Computed maximum lasting d-shell moment and maximum instantaneous d-shell moment of crystals that contain molybdenum

Listed here are 14 crystals that contain molybdenum with their maximum lasting d-shell moment and maximum instantaneous d-shell moment. These are calculated values, obtained with PBEsol+DMFT in w2dynamics, not measurements. All structures were first relaxed with r2SCAN. Only then were the listed properties calculated, with a different method. The calculations assume a paramagnet at 600 K. The mean atomic mass needs no calculation of this kind, since it is fixed by the formula of each crystal.

| crystal | max. lasting moment of a d shell (μB) | max. instantaneous moment of a d shell (μB) | mean atomic mass (u) |
|---|---|---|---|
| MoN2 (P-6m2) | 0.031 | 1.66 | 41 |
| MoSi2 (P6_222) | 0.000 | 1.68 | 51 |
| TaMoN2 (Pmma) | 0.133 | 1.69 | 76 |
| Ta5Mo (Cmmm) | 0.045 | 1.72 | 167 |
| Al2W3Mo3 (R32) | 0.070 | 1.74 | 112 |
| TaMo (Cmmm) | 0.053 | 1.74 | 138 |
| MoB2 (P6/mmm) | 0.148 | 1.75 | 39 |
| MoAs2 (C2/m) | 0.020 | 1.75 | 82 |
| NbMo (Cmmm) | 0.058 | 1.76 | 94 |
| HfMoSi (Ima2) | 0.119 | 1.76 | 101 |
| Ba2TiMoO6 (Fm-3m) | 1.364 | 2.00 | 51 |
| Ba2WMoO6 (Fm-3m) | 1.681 | 2.25 | 65 |
| MoP2 (Pa-3) | 2.011 | 2.55 | 53 |
| La2MoO2 (I4/mmm) | 4.510 | 4.57 | 81 |

Of the crystals listed, La2MoO2 has the largest maximum lasting d-shell moment, at 4.510 μB, and MoSi2 has the smallest maximum lasting d-shell moment, at 0.000 μB. Broadly, the maximum lasting d-shell moment follows the maximum instantaneous d-shell moment: a larger maximum instantaneous d-shell moment mostly goes with a larger maximum lasting d-shell moment. MoAs2 and TaMoN2 show an exception. The maximum instantaneous d-shell moment is larger for MoAs2 (1.75 μB, against 1.69 μB for TaMoN2), yet the maximum lasting d-shell moment of MoAs2 is smaller: 0.020 μB against 0.133 μB. The 3 crystals that contain oxygen have a mean maximum lasting d-shell moment of 2.518 μB. For the others the mean is 0.244 μB.